Films with (100) faces: ionisation energy, minimum direct gap and electron affinity

Calculated values (PBE, VASP) of the ionisation energy, minimum direct gap and electron affinity are listed for 7 films with (100) faces. The crystal structures were relaxed beforehand with PBEsol.

| crystal | crystal structure | film | ionisation energy (eV) | minimum direct gap (eV) | electron affinity (eV) |
|---|---|---|---|---|---|
| GeSnO4(100) | P-42_1m | 9.2 Å | 7.95 | 1.7 | 6.3 |
| HfO2(100) | P4_2/nmc | 8.9 Å | 5.08 | 3.3 | 1.8 |
| LaSbO4(100) | Pbcn | 8.1 Å | 6.67 | 2.5 | 4.1 |
| MgGeN2(100) | Pna2_1 | 13.7 Å | 4.82 | 1.5 | 3.4 |
| SiO2(100) | rutile | 12.6 Å | 8.56 | 4.7 | 3.8 |
| ZrO2(100) | P2_1/c | 15.2 Å | 7.24 | 3.5 | 3.8 |
| RbNaLi2O2(100) | Pmn2_1 | 6.9 Å | 2.91 | 1.4 | 1.5 |

Crystals with a higher ionisation energy mostly have a larger electron affinity as well. Counterexample: SiO2(100) and LaSbO4(100). Ionisation energy: 8.56 eV and 6.67 eV. Electron affinity: 3.8 eV and 4.1 eV. So SiO2(100) has the higher ionisation energy and yet the smaller electron affinity. Ionisation energy: maximum 8.56 eV (SiO2(100)), minimum 2.91 eV (RbNaLi2O2(100)).